Using GPAW 26.7.0 with PBE, the mean nearest-neighbour distance, density and density of states near the Fermi level were calculated for 9 crystals of space group P6_3/mmc that contain tin, and the table below gives the values.

```
crystal  mean nearest-neighbour distance (Å)  density (g/cm³)  DOS within 0.2 eV of the Fermi level (states/eV per atom)
SrSnTe3                                 3.19             5.66                                                       0.74
Na2AgSn                                 3.05             4.24                                                       0.56
LiHgSn                                  3.01             7.72                                                       0.49
NaAgSn                                  2.99             6.02                                                       0.39
Sn                                      2.87             5.41                                                       0.05
LiAgSn                                  2.86             6.39                                                       0.30
Cu3Sn                                   2.66             8.75                                                       0.27
TiCoSn                                  2.63             7.96                                                       0.88
Mn3Sn                                   2.54             8.49                                                       0.85
```

Of all the entries, SrSnTe3 reaches the largest mean nearest-neighbour distance and Mn3Sn the smallest mean nearest-neighbour distance, at 3.19 Å and 2.54 Å respectively. On the whole, a higher density goes with a smaller mean nearest-neighbour distance in this table. For LiHgSn and Sn the tendency does not hold. With 7.72 g/cm³, the density of LiHgSn is higher than the 5.41 g/cm³ of Sn, yet its mean nearest-neighbour distance, 3.01 Å, is larger than 2.87 Å.